**Overview of the calculated Young's modulus, bulk modulus and transverse speed of sound of crystals of space group R3m**

The table reports Young's modulus, bulk modulus and transverse speed of sound for 16 crystals of space group R3m. These values were not measured but calculated, with SevenNet-0 in SevenNet.

| crystal | Young's modulus (GPa) | bulk modulus (GPa) | transverse speed of sound (km/s) |
|---|---|---|---|
| ScAlO3 | 229.75 | 189 | 4.864 |
| MgAl3GaCdO8 | 170.77 | 171 | 3.705 |
| Sc3GaInN5 | 182.29 | 188 | 3.460 |
| CaZnFe4O8 | 139.21 | 134 | 3.381 |
| HfTi2Nb2N5 | 249.58 | 271 | 3.345 |
| GaAlP2 | 78.17 | 78 | 3.049 |
| TiMoCN | 163.24 | 260 | 2.882 |
| KVS2 | 58.51 | 51 | 2.698 |
| Li2V3MnO8 | 68.59 | 105 | 2.542 |
| GaIn4AsP4 | 62.43 | 53 | 2.263 |
| CaPt3PbO8 | 102.57 | 117 | 2.095 |
| Ti2CoRuSb2 | 78.37 | 122 | 1.937 |
| Co2CuAg | 94.35 | 120 | 1.929 |
| In7Sb2P5 | 41.88 | 44 | 1.786 |
| ZnSnTeSe | 38.02 | 40 | 1.576 |
| GaAuTeSe | 24.59 | 44 | 1.130 |

Values of the bulk modulus range from 40 GPa for ZnSnTeSe to 271 GPa for HfTi2Nb2N5. A broad positive relation between bulk modulus and Young's modulus is seen: the crystals with a higher bulk modulus mostly show a higher Young's modulus.

The tendency does not hold for TiMoCN and Sc3GaInN5. With a bulk modulus of 260 GPa, TiMoCN exceeds Sc3GaInN5 (188 GPa), but its Young's modulus, 163.24 GPa, is lower than that of Sc3GaInN5, 182.29 GPa. Averaged over the 3 crystals that contain nitrogen, the bulk modulus is 240 GPa. For the other crystals, the average is 98 GPa.

Calculations of this kind do not show whether all of these crystals can be made, and some of them exist only on paper.